We calculated the effective hole mass, volume per atom, formation energy and minimum direct gap of 8 crystals that contain indium with revPBE. The runs were done in GPAW. The table below collects the results.

```
crystal           hole mass (mₑ)  volume per atom (Å³)  formation energy (eV/atom)  minimum direct gap (eV)
Al2GaInO6 (R3)             1.838                10.350                       -2.11                     3.01
AlInO3 (R-3c)              1.765                10.514                       -1.99                     1.98
GaInO3 (R3c)               1.568                11.739                       -1.50                     1.43
YSc2InN4 (P4mm)            0.395                12.939                       -1.11                     0.51
LiInTe2 (P-4m2)            0.363                34.987                       -0.66                     0.85
ScInN2 (R-3m)              0.426                12.381                       -0.62                     2.29
Al2GaInN4 (P3m1)           0.625                12.501                       -0.54                     1.13
AlGaInN3 (Imm2)            0.559                10.643                       -0.03                     1.12
```

Al2GaInO6 has the largest minimum direct gap in the table, at 3.01 eV. YSc2InN4 has the smallest, at 0.51 eV. We observe a positive trend between the minimum direct gap and the effective hole mass. Exceptions may occur.

ScInN2 and GaInO3 form an exception. ScInN2 leads in minimum direct gap, with 2.29 eV against 1.43 eV. Its effective hole mass is smaller nonetheless, with 0.426 mₑ against 1.568 mₑ. The 3 crystals that contain oxygen have a mean minimum direct gap of 2.14 eV. The remaining crystals average 1.18 eV.